The table below lists the calculated volume per atom, band gap, maximum zone-centre phonon frequency without LO shift and minimum optical phonon frequency of 9 crystals that contain sodium, obtained with PBE in the unnamed plane-wave code.

\begin{tabular}{lrrrrr}
\hline
crystal & structure & volume per atom (Å³) & band gap (eV) & max. phonon at Γ, no LO shift (cm⁻¹) & min. optical phonon at Γ (cm⁻¹) \\
\hline
Na2MgC2O6 & R-3 & 10.899 & 4.486 & 1400.5 & 89.90 \\
NaAlO2 & R-3m & 9.754 & 4.746 & 652.2 & 189.20 \\
Na2TaAsO6 & R-3 & 10.932 & 2.375 & 872.9 & 70.67 \\
Na2SO4 & Cmcm & 13.068 & 4.939 & 1145.2 & 41.40 \\
Na3AuI4 & R-3m & 33.013 & 1.435 & 167.2 & -33.41 \\
Na4Cd2CS2 & P4/mmm & 21.309 & 0.000 & 305.1 & 33.20 \\
Na2Sn2O5 & P4/mmm & 14.226 & 0.000 & 717.6 & -49.73 \\
NaLiSc2Te4 & P4/mmm & 26.590 & 0.000 & 246.4 & 20.77 \\
Na2Au & I4/mcm & 25.770 & 0.000 & 167.8 & 64.58 \\
\hline
\end{tabular}

As a rule, though not without exceptions, a larger volume per atom goes with a lower maximum zone-centre phonon frequency without LO shift in this table. Compare Na2SO4 with NaAlO2. With 13.068 Å³ against 9.754 Å³, Na2SO4 has the larger volume per atom, and still its maximum zone-centre phonon frequency without LO shift is higher: 1145.2 cm⁻¹ against 652.2 cm⁻¹. Both Na2MgC2O6 and Na2TaAsO6 have close values of volume per atom (10.899 Å³ and 10.932 Å³), yet Na2MgC2O6 has a maximum zone-centre phonon frequency without LO shift of 1400.5 cm⁻¹ and Na2TaAsO6 one of 872.9 cm⁻¹. Averaged over the 5 crystals that contain oxygen, the volume per atom comes to 11.776 Å³, compared with 26.671 Å³ for the rest. Of all entries, Na3AuI4 shows the largest volume per atom (33.013 Å³), while NaAlO2 shows the smallest (9.754 Å³). Negative entries in the table of phonon frequencies should be read as imaginary frequencies. Their presence shows that the structure is not stable in the form given.